We calculated the mean nearest-neighbour distance and formation energy of 18 crystals that contain gallium. The method was PBEsol, and the program was the unnamed code. The mean atomic mass is derived from the formula of each crystal. It is not an output of the calculations.

```
crystal          structure  mean nearest-neighbour distance (Å)  formation energy (eV/atom)  mean atomic mass (u)
Gd3GaO6                 R3                                 2.10                      −3.042                    64
Sc3GaN4               Fmmm                                 2.18                      −1.542                    33
AlGa2N3                 Pm                                 1.91                      −0.869                    35
CaZnGaPt               R3m                                 2.64                      −0.628                    93
Al2Ga3SbN6            P3m1                                 1.95                      −0.581                    39
Y2AlGaNi8             Cmmm                                 2.48                      −0.514                    62
LaMgGa               P-62m                                 2.99                      −0.482                    78
AlGaInAs3               Cc                                 2.48                      −0.308                    73
Ga3In5Ir4            P-43m                                 2.65                      −0.170                   129
ZnGaAu               P-62m                                 2.63                      −0.161                   111
Ga3In3Sb2As2P2        Pmm2                                 2.52                      −0.160                    84
AlGa2Cd3Bi3Te3          Cm                                 2.72                      −0.142                   126
Al2Ga6In4Sb9As3         Cm                                 2.60                      −0.134                    94
Ga4BiSbAs2            Pmm2                                 2.54                      −0.129                    95
Ga6Sb5P                 Cm                                 2.55                      −0.127                    88
GaIn7Sb7P               Cm                                 2.71                      −0.078                   110
Ga4Ag3              I4/mmm                                 2.84                      −0.006                    86
Ga4PN3               Pm-3m                                 2.25                       0.237                    44
```

The mean atomic mass generally increases with the mean nearest-neighbour distance. This holds for most, though not necessarily all, of the crystals. Compare LaMgGa with ZnGaAu. The mean nearest-neighbour distance is 2.99 Å for LaMgGa and 2.63 Å for ZnGaAu. The mean atomic mass, however, is 78 u for LaMgGa and 111 u for ZnGaAu, so that of LaMgGa is lower. The mean nearest-neighbour distance of LaMgGa is the largest in this set, at 2.99 Å. At the other end, AlGa2N3 has a mean nearest-neighbour distance of 1.91 Å.